## The maximum gap near the Fermi level, distance to the site's neighbours and change in volume per atom of cadmium-doped crystals

For 16 cadmium-doped crystals, the maximum gap near the Fermi level, distance to the site's neighbours and change in volume per atom were calculated with LDA, using CP2K, and are collected in the table below.

```
crystal	crystal structure	defect	max. gap near the Fermi level (eV)	mean distance to neighbours (Å)	change in volume (%)
ZnTe	P6_422	Cd-doped, cell of 24 atoms	0.501	2.789	1.67
AlAgTe2	I-42d	Cd-doped, cell of 32 atoms	1.112	2.766	0.94
InAlSb2	R3m	Cd-doped, −1% biaxial strain in the (0001) plane, cell of 28 atoms	0.520	2.737	0.07
AlSb	zinc blende	Cd-doped, cell of 54 atoms	1.077	2.730	0.47
Zn2TeSe	P-4m2	Cd-doped, cell of 32 atoms	0.852	2.676	1.38
ZnIn2Se4	I-4	Cd-doped, cell of 35 atoms	0.827	2.610	-0.64
AlAs	zinc blende	Cd-doped, cell of 32 atoms	1.394	2.572	1.11
GaSe	P-6m2	Cd-doped, cell of 32 atoms	0.368	2.554	-0.03
Mg2InCuS4	I-42m	Cd-doped, cell of 32 atoms	0.773	2.513	3.34
ZnCu2GeS4	I-42m	Cd-doped, cell of 40 atoms	0.484	2.492	1.35
Mg3Zn5S8	Pm	Cd-doped, cell of 32 atoms	2.109	2.487	1.74
ZnGeP2	I-42d	Cd-doped, cell of 40 atoms	1.111	2.477	1.22
GaP	zinc blende	Cd-doped, cell of 32 atoms	1.401	2.468	1.16
CaF2	fluorite	Cd-doped, cell of 48 atoms	6.127	2.324	-0.06
GaInN2	R3m	Cd-doped, cell of 28 atoms	0.245	2.171	-0.04
AlF3	R-3c	Cd-doped, cell of 32 atoms	6.606	2.089	1.96
```

No clear connection between the maximum gap near the Fermi level and the change in volume per atom can be read from this table.